The table lists the volume per atom, density and formation energy of 6 crystals of space group R3m that contain arsenic, calculated with revPBE in GPAW. The mean atomic mass is obtained from the formula alone and is not an outcome of the calculations.

```
crystal,mean atomic mass (u),volume per atom (Å³),density (g/cm³),formation energy (eV/atom)
Al3GaSb3As,73.86,28.923,4.2,-0.2362
Al3GaSbAs3,62.15,25.661,4.0,-0.3670
AlInAsP,61.92,25.360,4.1,-0.3940
Ga2AsP,61.34,23.027,4.4,-0.3797
InBAsP,57.88,20.268,4.7,0.1144
GaBAs2,57.59,19.150,5.0,0.0389
```

Of the crystals listed, Al3GaSb3As has the largest volume per atom, 28.923 Å³, and GaBAs2 has the smallest, 19.150 Å³. The order of the crystals by mean atomic mass and by volume per atom is identical, without exception. Of the crystals in the table, 3 contain aluminium. Their mean volume per atom is 26.648 Å³, against 20.815 Å³ for the remaining crystals. Calculations of this kind do not show whether all of these crystals can be made. Some of them exist only on paper.